# Computed change in volume per atom and maximum gap near the Fermi level across arsenic-doped crystals

For 16 arsenic-doped crystals, the table gives change in volume per atom and maximum gap near the Fermi level. The values come from LDA calculations that I run in CP2K.

```
crystal,crystal structure,defect,change in volume (%),max. gap near the Fermi level (eV)
ZnS,zinc blende,"As-doped, cell of 32 atoms",0.87,1.738
Ga3In2P5,Imm2,"As-doped, cell of 30 atoms",0.80,0.941
GaP,zinc blende,"As-doped, cell of 32 atoms",0.70,1.409
SiGe3,R3m,"As-doped, cell of 28 atoms",0.69,0.441
GaAlP2,R3m,"As-doped, +4.5% biaxial strain in the (0001) plane, cell of 28 atoms",0.39,0.653
Si3Ge2,Cm,"As-doped, cell of 30 atoms",0.22,0.435
Si7Ge3,Cm,"As-doped, cell of 30 atoms",0.12,0.542
Si2GeC,I-42d,"As-doped, cell of 32 atoms",-0.31,0.235
Mo2Se3S,P3m1,"As-doped, cell of 24 atoms",-0.33,0.291
MoS2,P6_3/mmc,"As-doped, cell of 24 atoms",-0.35,0.445
Zn2TeSe,R3m,"As-doped, cell of 28 atoms",-0.46,0.689
Mo4Te5S3,Pm,"As-doped, cell of 24 atoms",-0.47,0.343
Mo2TeSe3,P3m1,"As-doped, −1.5% biaxial strain in the (0001) plane, cell of 54 atoms",-0.99,0.420
Si2GeSn,P-4m2,"As-doped, cell of 32 atoms",-1.29,0.285
Sc2Ge2Te5,P-3m1,"As-doped, cell of 36 atoms",-1.91,0.346
Ge2Bi2Te5,P-3m1,"As-doped, cell of 36 atoms",-1.93,0.372
```

On the whole, the change in volume per atom rises with the maximum gap near the Fermi level: where the maximum gap near the Fermi level is larger, the change in volume per atom tends to be larger too. Against this tendency, As-doped Zn2TeSe has a larger maximum gap near the Fermi level than As-doped Si3Ge2 (0.689 eV against 0.435 eV) and yet a smaller change in volume per atom (-0.46 % against 0.22 %). As-doped Mo4Te5S3 and As-doped Sc2Ge2Te5 have nearly the same maximum gap near the Fermi level, 0.343 eV and 0.346 eV, but their change in volume per atom differs clearly: -0.47 % against -1.91 %.